Calculated maximum gap near the Fermi level and maximum atomic spin moment, point defects in crystals that contain gallium

For 16 point defects in crystals that contain gallium, the maximum gap near the Fermi level and maximum atomic spin moment were calculated with mBJ using VASP 6.6.1. The results are tabulated below. Geometry: relaxed with PBE prior to the calculations recorded here.

| crystal | crystal structure | defect | max. gap near the Fermi level (eV) | max. spin moment of an atom (μB) |
|---|---|---|---|---|
| Al3Ga2InN6 | Cm | Ga vacancy (site 1 of 2), cell of 35 atoms | 0.81 | 0.53 |
| Sc2GaInN4 | Cmmm | Ga vacancy, cell of 31 atoms | 0.84 | 0.33 |
| Na2LiGaAs2 | Cmce | Ge-doped, cell of 24 atoms | 0.95 | 0.30 |
| ZnAlGaO4 | R3m | 25% N | 0.99 | 0.60 |
| Al4GaAsP4 | Cm | Al vacancy (site 4 of 4), cell of 29 atoms | 1.36 | 0.33 |
| MnGa2S4 | I-4 | 25% Zn | 1.53 | 4.12 |
| AlGa2InO6 | R3 | Pb-doped, cell of 40 atoms | 1.76 | 0.27 |
| Al2GaN3 | Cm | Ga vacancy (site 2 of 2), cell of 35 atoms | 1.88 | 0.52 |
| AlGaO3 | R32 | Pb-doped, cell of 40 atoms | 2.14 | 0.26 |
| GaAlN2 | P3m1 | Ga interstitial, cell of 37 atoms | 2.20 | 0.17 |
| NaGaSi2O6 | C2/c | 25% Sb | 2.27 | 0.25 |
| GaN | wurtzite | C-doped, cell of 36 atoms | 2.36 | 0.30 |
| AlGa5N6 | P31m | 5.56% C | 2.53 | 0.31 |
| Al5GaN6 | Cm | C-doped, cell of 36 atoms | 2.53 | 0.34 |
| Al3GaO6 | R3 | Pb-doped, cell of 40 atoms | 2.70 | 0.26 |
| ScAlGa2O6 | R3 | Ga vacancy (site 1 of 2), cell of 39 atoms | 3.06 | 0.75 |

The maximum atomic spin moment was largest for MnGa2S4 with 25% Zn (4.12 μB) and smallest for the Ga interstitial in GaAlN2 (0.17 μB). No clear tendency linked the maximum gap near the Fermi level to the maximum atomic spin moment among these crystals.